# Computed density, mean nearest-neighbour distance and minimum direct gap of crystals that contain nitrogen

Calculations with PBE, run in SIESTA, gave the density, mean nearest-neighbour distance and minimum direct gap of 10 crystals that contain nitrogen, which are listed in the table. Volumes calculated with PBE are usually slightly larger than measured, so the densities reported here were likely slightly low.

```
crystal          density (g/cm³)  mean nearest-neighbour distance (Å)  minimum direct gap (eV)
Sc3AlN4 (Pmmm)              4.16                                 2.18                      0.3
AlGa2In3N6 (Cm)             5.96                                 2.01                      0.6
LuScIn2N4 (Cm)              8.10                                 2.31                      1.0
Al2BAsN4 (Pm)               4.12                                 1.77                      2.3
Hf3N4 (I-43d)               8.96                                 2.06                      1.9
GaAlN2 (P-6m2)              4.75                                 1.93                      1.6
ScGaN2 (C2/m)               5.48                                 2.16                      1.4
Ga3InN4 (P-43m)             6.08                                 2.02                      0.8
ScAl2InN4 (Pm)              4.36                                 1.96                      2.2
NaLi3H8N4 (C2)              1.21                                 1.33                      2.7
```

The mean nearest-neighbour distance and the minimum direct gap mostly ran in opposite directions: crystals with a larger mean nearest-neighbour distance generally showed a smaller minimum direct gap. The tendency did not hold for ScGaN2 and AlGa2In3N6. Although the mean nearest-neighbour distance of ScGaN2 was larger (2.16 Å, compared with 2.01 Å), its minimum direct gap came out larger (1.4 eV, compared with 0.6 eV).

Of the crystals in the table, LuScIn2N4 had the largest mean nearest-neighbour distance, at 2.31 Å, and NaLi3H8N4 the smallest mean nearest-neighbour distance, at 1.33 Å. Although their mean nearest-neighbour distance was almost equal, at 2.18 Å for Sc3AlN4 and 2.16 Å for ScGaN2, the minimum direct gap differed clearly, with 0.3 eV for Sc3AlN4 and 1.4 eV for ScGaN2.